Included here are 10 crystals of space group P-4m2, each with its lattice parameter c, minimum direct gap and mean nearest-neighbour distance. The calculations were carried out in VASP at the revTPSS level.

| crystal | c (Å) | minimum direct gap (eV) | mean nearest-neighbour distance (Å) |
|---|---|---|---|
| GaInP2 | 5.73 | 1.0 | 2.427 |
| YTaO4 | 5.38 | 2.8 | 2.109 |
| HfSnO4 | 5.30 | 2.1 | 2.048 |
| ScNbO4 | 5.19 | 2.2 | 2.024 |
| AlInP2 | 5.70 | 1.8 | 2.427 |
| HfTiO4 | 5.12 | 2.5 | 1.997 |
| B2SbAs | 5.04 | 0.7 | 2.144 |
| Al2SbAs | 5.94 | 0.8 | 2.538 |
| Al2SbP | 5.84 | 0.6 | 2.478 |
| GaAlSb2 | 6.13 | 0.6 | 2.661 |

The mean minimum direct gap is 2.4 eV for the 4 crystals that contain oxygen and 0.9 eV for those that do not. Crystals with a larger minimum direct gap generally have a smaller mean nearest-neighbour distance, although the pattern is not without exceptions. One counter-example is YTaO4, whose minimum direct gap of 2.8 eV is larger than the 2.2 eV of ScNbO4. Even so, its mean nearest-neighbour distance is larger, at 2.109 Å compared with 2.024 Å.